Results for point defects in crystals that contain nitrogen: maximum gap near the Fermi level and maximum atomic spin moment

For 6 point defects in crystals that contain nitrogen, the maximum gap near the Fermi level and maximum atomic spin moment were calculated with r2SCAN-L, using VASP. The results are collected in the following table. Before these calculations, the structures had been relaxed with a different method, r2SCAN.

```
crystal,crystal structure,defect,max. gap near the Fermi level (eV),max. spin moment of an atom (μB)
MgCN2,R-3m,"In-doped, cell of 64 atoms",2.3,0.421
ZnSiN2,Pna2_1,"In-doped, cell of 32 atoms",2.9,0.131
AlN,wurtzite,"Na-doped, cell of 48 atoms",3.7,0.370
BN,wurtzite,"Cu-doped, cell of 48 atoms",4.7,0.715
Si3N4,P6_3/m,"Nb-doped, cell of 42 atoms",2.0,0.680
Ge2N2O,Cmc2_1,"In-doped, cell of 40 atoms",2.6,0.217
```

The maximum atomic spin moment ranged from 0.131 μB for In-doped ZnSiN2 to 0.715 μB for Cu-doped BN. The maximum atomic spin moment and the maximum gap near the Fermi level did not show any clear connection here.